For 14 crystals that contain nitrogen, the band gaps given here were calculated with LDA, using SIESTA. The crystal structures had been relaxed with PBE before these calculations. The column for mean atomic mass needs no calculation, since it follows from the chemical formula. The calculations say nothing about whether all of these crystals can be made. A number of them are known only in theory.

| crystal | mean atomic mass (u) | band gap (eV) |
|---|---|---|
| ZrHf3N2 (Cc) | 109.1 | 0.00 |
| Hf5TaN6 (Amm2) | 96.5 | 0.00 |
| Hf3Pb3N8 (Imm2) | 90.7 | 0.00 |
| Mn3IrN (Pm-3m) | 74.2 | 0.00 |
| Nb5C2N3 (Immm) | 53.1 | 0.00 |
| Nb2CN (I4/mmm) | 53.0 | 0.00 |
| AlGa3InN5 (Cm) | 42.1 | 1.37 |
| Sc2GaInN4 (Cmmm) | 41.3 | 0.36 |
| Y2Sc2GaN5 (R3m) | 40.7 | 0.33 |
| Y2GaBN4 (Cm) | 39.3 | 0.47 |
| SiGe5N8 (F-43m) | 35.9 | 1.69 |
| Sc5InN6 (P2/m) | 35.3 | 0.43 |
| AlGa2N3 (P6_3mc) | 34.7 | 2.43 |
| SiGe3N4O2 (P1) | 33.4 | 3.04 |

A similar mean atomic mass does not mean a similar band gap here: SiGe5N8 and Sc5InN6 have mean atomic masses of 35.9 u and 35.3 u, but band gaps of 1.69 eV and 0.43 eV. The mean atomic mass and the band gap tend to move in opposite directions: a higher mean atomic mass usually comes with a smaller band gap. For AlGa3InN5 (mean atomic mass 42.1 u, band gap 1.37 eV) and Y2Sc2GaN5 (mean atomic mass 40.7 u, band gap 0.33 eV), the tendency fails: the higher mean atomic mass belongs to AlGa3InN5, yet its band gap is larger.